We compute the defect formation energy, maximum shift of a host atom and density of states near the Fermi level of 12 point defects in crystals that contain nitrogen with PBEsol, using VASP, and collect the results in the table below.

| crystal | crystal structure | defect | defect formation energy (eV) | max. shift of a host atom (Å) | DOS within 0.4 eV of the Fermi level (states/eV per atom) |
|---|---|---|---|---|---|
| Ni3N | P6_322 | N interstitial, cell of 25 atoms | 1.8 | 0.1 | 0.6 |
| Ni2HN | P-4m2 | N vacancy, cell of 31 atoms | 0.7 | 0.2 | 0.5 |
| TaNbN | P31m | O interstitial, cell of 28 atoms | −1.4 | 0.1 | 0.4 |
| ZrWN2 | P-6m2 | W vacancy, cell of 31 atoms | −1.0 | 0.4 | 0.4 |
| TiNb2MoN4 | P2/m | Mo vacancy, cell of 31 atoms | 2.2 | 0.2 | 0.4 |
| ZrNbCN | P4/mmm | Zr vacancy, +3.6% biaxial strain in the (001) plane, cell of 31 atoms | 4.8 | 0.1 | 0.4 |
| ZrHfN2 | P4/mmm | Zr-on-Hf antisite, −0.8% biaxial strain in the (001) plane, cell of 32 atoms | 0.0 | 0.0 | 0.3 |
| TaWMoN3 | P3m1 | W vacancy, cell of 23 atoms | −0.8 | 0.1 | 0.3 |
| TaWN2 | P-6m2 | W vacancy, −1.2% biaxial strain in the (0001) plane, cell of 35 atoms | −1.8 | 0.1 | 0.2 |
| ZrHf3C2N2 | Pmm2 | Hf vacancy (site 2 of 3), cell of 31 atoms | 5.5 | 0.1 | 0.2 |
| Al2PN | R-3m | Al-on-P antisite, cell of 28 atoms | 0.8 | 0.3 | 0.2 |
| Al3Ga3PN5 | P3m1 | Al interstitial, cell of 37 atoms | 3.1 | 1.1 | 0.1 |

Of all entries, the Hf vacancy in ZrHf3C2N2 shows the highest defect formation energy, at 5.5 eV, while the W vacancy in TaWN2 shows the lowest defect formation energy, at −1.8 eV. The defect formation energy and the maximum shift of a host atom show no clear relation in this table. The 3 crystals that contain tantalum have a mean defect formation energy of −1.3 eV, and the remaining ones a mean defect formation energy of 2.0 eV. The defects here are neutral. Their energies assume that atoms are exchanged with the pure elements.